**Results for crystals of space group P3m1 that contain nitrogen: density of states near the Fermi level, lattice parameter a and c-axis phonon-limited resistivity at 300 K**

The table below lists density of states near the Fermi level, lattice parameter a and c-axis phonon-limited resistivity at 300 K for 7 crystals of space group P3m1 that contain nitrogen. All values were calculated at the r2SCAN level with the unnamed code. The results say nothing about whether every crystal listed can be produced. Some of them exist only on paper.

| crystal | DOS within 0.2 eV of the Fermi level (states/eV per atom) | a (Å) | c-axis phonon-limited resistivity at 300 K (μΩ cm) |
|---|---|---|---|
| Ti3NbAl2N2 | 0.443 | 2.9878 | 73.87 |
| AlGa2AsN2 | 0.086 | 3.3991 | 56.65 |
| NbMoN | 0.619 | 3.0846 | 31.73 |
| TaNb4CN4 | 0.287 | 2.9693 | 93.57 |
| TiTaN | 0.255 | 3.0259 | 15.07 |
| Ti3VAl2N2 | 0.526 | 2.9423 | 84.37 |
| Ti3TaAl2N2 | 0.416 | 2.9794 | 67.84 |

In this table the c-axis phonon-limited resistivity at 300 K is highest for TaNb4CN4 and lowest for TiTaN, with values of 93.57 μΩ cm and 15.07 μΩ cm. There is a tendency for the c-axis phonon-limited resistivity at 300 K to be lower in crystals whose lattice parameter a is larger, with some exceptions. AlGa2AsN2 and TiTaN do not follow this tendency. AlGa2AsN2 has the larger lattice parameter a (3.3991 Å against 3.0259 Å), but its c-axis phonon-limited resistivity at 300 K (56.65 μΩ cm) is higher than that of TiTaN (15.07 μΩ cm).